The table below lists the mean nearest-neighbour distance and surface energy of 8 films with (110) faces that contain selenium. All values were calculated with PET-OMat-S in UPET.

```
crystal	crystal structure	film	mean nearest-neighbour distance (Å)	surface energy (J/m²)
BeSe(110)	zinc blende	20.1 Å	2.2192	0.486
GaCuSe2(110)	I-42d	8.1 Å	2.3864	0.325
ZnSe(110)	zinc blende	6.0 Å	2.4335	0.335
ZnSe2(110)	Pa-3	6.7 Å	2.4562	0.319
MgZnSe2(110)	I-42d	8.2 Å	2.4638	0.365
Cd3SeS2(110)	Cmc2_1	6.3 Å	2.5313	0.301
CdSe(110)	zinc blende	13.1 Å	2.6449	0.265
Sn4PbSe5(110)	I4/mmm	6.0 Å	2.7468	0.059
```

It can be seen that mean nearest-neighbour distance and surface energy mostly run in opposite directions: the crystals with a larger mean nearest-neighbour distance usually have a lower surface energy. The trend does not hold everywhere. Compared with GaCuSe2(110), MgZnSe2(110) has a larger mean nearest-neighbour distance (2.4638 Å against 2.3864 Å), but its surface energy is higher (0.365 J/m² against 0.325 J/m²). The lowest surface energy in this set, 0.059 J/m², belongs to Sn4PbSe5(110), and the highest surface energy, 0.486 J/m², belongs to BeSe(110).